### Volume per atom and density of crystals of space group P4_32_12

UPET calculations with PET-OMAD-S gave the volume per atom and density of the 11 crystals of space group P4_32_12 in the table. The mean atomic mass follows directly from each formula and is not an output of the calculations.

| crystal | volume per atom (Å³) | mean atomic mass (u) | density (g/cm³) |
|---|---|---|---|
| SO2 | 20.928 | 21 | 1.7 |
| SiO2 | 14.845 | 20 | 2.2 |
| CO2 | 7.528 | 15 | 3.2 |
| SeO2 | 14.203 | 37 | 4.3 |
| Ba3Si2 | 31.956 | 94 | 4.9 |
| Ba3Ge2 | 32.887 | 111 | 5.6 |
| Ba3Sn2 | 38.191 | 130 | 5.6 |
| Ge | 20.240 | 73 | 6.0 |
| TeO2 | 14.504 | 53 | 6.1 |
| Cu2S | 14.107 | 53 | 6.2 |
| Ba3Pb2 | 39.774 | 165 | 6.9 |

In this table, a higher mean atomic mass usually comes with a larger volume per atom. An exception: Cu2S has a higher mean atomic mass than SiO2 (53 u against 20 u), yet its volume per atom is smaller (14.107 Å³ against 14.845 Å³).